Crystals that contain antimony, calculated density and mean nearest-neighbour distance

The table holds density and mean nearest-neighbour distance for 10 crystals that contain antimony. The values come from r2SCAN+D3(BJ) calculations run in the unnamed code. The formula alone determines the mean atomic mass given in the table.

| crystal | structure | density (g/cm³) | mean atomic mass (u) | mean nearest-neighbour distance (Å) |
|---|---|---|---|---|
| Sb2S3 | C2/m | 4.42 | 67.9 | 2.4803 |
| SbSe2 | C2/m | 5.65 | 93.2 | 2.5203 |
| Al4GeSb2Te | I-42m | 4.13 | 69.0 | 2.5374 |
| AlInSbAs | P3m1 | 4.94 | 84.6 | 2.5515 |
| Sb2Se3 | C2/m | 5.68 | 96.1 | 2.6201 |
| SrOs4Sb12 | Im-3 | 9.43 | 135.9 | 2.6862 |
| Al4BiSb3 | I4mm | 5.05 | 85.3 | 2.7535 |
| In2SbBr | Cm | 5.29 | 107.8 | 2.8257 |
| Sb2Te3 | C2/m | 6.26 | 125.3 | 2.8458 |
| In5SbTe7Se2 | P3m1 | 6.41 | 116.5 | 2.8949 |

Mean nearest-neighbour distance and mean atomic mass tend to rise together in this table. AlInSbAs and SbSe2 do not fit. The mean nearest-neighbour distance is larger for AlInSbAs (2.5515 Å against 2.5203 Å), while the mean atomic mass of AlInSbAs is lower (84.6 u against 93.2 u). Going down the group, each step raises the mean nearest-neighbour distance: Sb2S3 2.4803 Å, Sb2Se3 2.6201 Å, Sb2Te3 2.8458 Å. The largest mean nearest-neighbour distance in the table belongs to In5SbTe7Se2 (2.8949 Å), the smallest to Sb2S3 (2.4803 Å).